### A table of densities for crystals of space group P6/mmm

Here we summarize SevenNet-0 calculations in SevenNet 0.13.0 of the densities for 8 crystals of space group P6/mmm. Unlike the other columns, the mean atomic mass is taken from the formula rather than calculated.

| crystal | density (g/cm³) | mean atomic mass (u) |
|---|---|---|
| LaPt5 | 16.1 | 186 |
| RbSrAu10 | 13.1 | 179 |
| LaPd5 | 9.8 | 112 |
| FeSb | 8.3 | 89 |
| LaNi5 | 8.4 | 72 |
| YCo5 | 7.7 | 64 |
| Zn4FeCu | 7.8 | 63 |
| Na3N | 1.7 | 21 |

The density is highest for LaPt5, with 16.1 g/cm³, and lowest for Na3N, with 1.7 g/cm³. On the whole, a higher density goes with a higher mean atomic mass, but not in every case. One exception is LaNi5, with a density of 8.4 g/cm³ and a mean atomic mass of 72 u, compared with FeSb, with a density of 8.3 g/cm³ and a mean atomic mass of 89 u. Its density is higher, but its mean atomic mass is lower.